Calculations with HSE06 in the unnamed plane-wave code provided the volume per atom, band gap and effective electron mass of the 10 crystals that contain niobium in the table. Unlike the other columns, the mean atomic mass was derived from the formula.

```
crystal,structure,volume per atom (Å³),band gap (eV),electron mass (mₑ),mean atomic mass (u)
KNbO3,R3m,12.97,3.89,0.82,36.0
RbK2Nb3O9,P3m1,13.20,4.02,0.92,39.1
SrNb6O16,Amm2,12.77,3.22,0.60,39.2
Sc2TaNbO8,P2,11.59,5.37,1.99,41.0
BaNb6O16,Amm2,13.04,3.11,0.64,41.3
BaSrCa2Nb2O9,P-3m1,15.63,4.64,0.74,42.3
TaNbGa2O8,P2,10.57,4.90,1.01,45.1
RbNbO3,R3m,13.70,4.24,1.26,45.3
TaNbIn2O8,P2,12.04,5.03,1.11,52.6
Rb2KTa2NbO9,P3m1,13.17,3.95,0.68,53.9
```

Among the listed crystals, the effective electron mass is largest for Sc2TaNbO8 (1.99 mₑ) and smallest for SrNb6O16 (0.60 mₑ). The effective electron mass tends to increase with the band gap: crystals whose band gap is larger mostly have a larger effective electron mass.

One deviation concerns BaSrCa2Nb2O9 and RbK2Nb3O9: with 4.64 eV against 4.02 eV, BaSrCa2Nb2O9 has the larger band gap, yet its effective electron mass, 0.74 mₑ, is smaller than the 0.92 mₑ of RbK2Nb3O9. Likewise, the band gap of TaNbGa2O8 (4.90 eV) is larger than that of RbNbO3 (4.24 eV), while the effective electron mass of TaNbGa2O8 (1.01 mₑ) is smaller than that of RbNbO3 (1.26 mₑ). The 4 crystals that contain tantalum have a mean effective electron mass of 1.20 mₑ, compared with 0.83 mₑ for the others.